## Values of Fermi velocity and density of states near the Fermi level in crystals that contain copper

This table covers 7 crystals that contain copper. Their Fermi velocity and density of states near the Fermi level were obtained from calculations with r2SCAN in the unnamed code. All structures had been relaxed with PBE+D3(BJ) prior to the calculations reported here.

```
crystal   structure  mean Fermi velocity (×10⁵ m/s)  DOS within 0.2 eV of the Fermi level (states/eV per atom)
CuBr2          C2/m                            3.47                                                      0.674
ScCuAsCl        R3m                            3.86                                                      0.464
Cu2TeS         P4mm                            4.59                                                      0.579
GaCuO2         P4mm                            5.20                                                      0.350
CuScO2       P4/mmm                            5.22                                                      0.299
InCuO2         P4mm                            5.71                                                      0.292
ZnCuAsBr        R3m                            7.05                                                      0.235
```

- ZnCuAsBr shows the highest Fermi velocity in the table (7.05 ×10⁵ m/s), while CuBr2 shows the lowest Fermi velocity (3.47 ×10⁵ m/s).
- In most pairs of crystals, the one whose Fermi velocity is higher has the lower density of states near the Fermi level.
- One departure from the trend concerns Cu2TeS and ScCuAsCl. The Fermi velocity is 4.59 ×10⁵ m/s for Cu2TeS and 3.86 ×10⁵ m/s for ScCuAsCl, while the density of states near the Fermi level is 0.579 states/eV per atom and 0.464 states/eV per atom respectively, so the density of states near the Fermi level of Cu2TeS is higher.